Maximum zone-centre phonon frequency without LO shift and band gap for a set of crystals that contain sodium

All maximum zone-centre phonon frequency without LO shift and band gap values in the following table come from vdW-DF-C09 calculations in SIESTA. The table covers 7 crystals that contain sodium.

| crystal | structure | max. phonon at Γ, no LO shift (cm⁻¹) | band gap (eV) |
|---|---|---|---|
| Na2O | Pn-3m | 436 | 0.68 |
| Na4AsBr | I4/mmm | 229 | 0.00 |
| NaN3 | R-3m | 2134 | 3.74 |
| NaGaSe2 | R-3m | 237 | 0.57 |
| NaSr2SiI | P4mm | 326 | 0.00 |
| NaAgO2 | C2/m | 558 | 0.40 |
| NaBrF6 | R-3 | 536 | 3.29 |

Crystals with a higher maximum zone-centre phonon frequency without LO shift mostly have a larger band gap as well. There are exceptions, such as NaAgO2 and Na2O: NaAgO2 has the higher maximum zone-centre phonon frequency without LO shift (558 cm⁻¹ against 436 cm⁻¹), yet its band gap is smaller (0.40 eV against 0.68 eV). Of all entries, NaN3 has the highest maximum zone-centre phonon frequency without LO shift, at 2134 cm⁻¹, and Na4AsBr the lowest, at 229 cm⁻¹.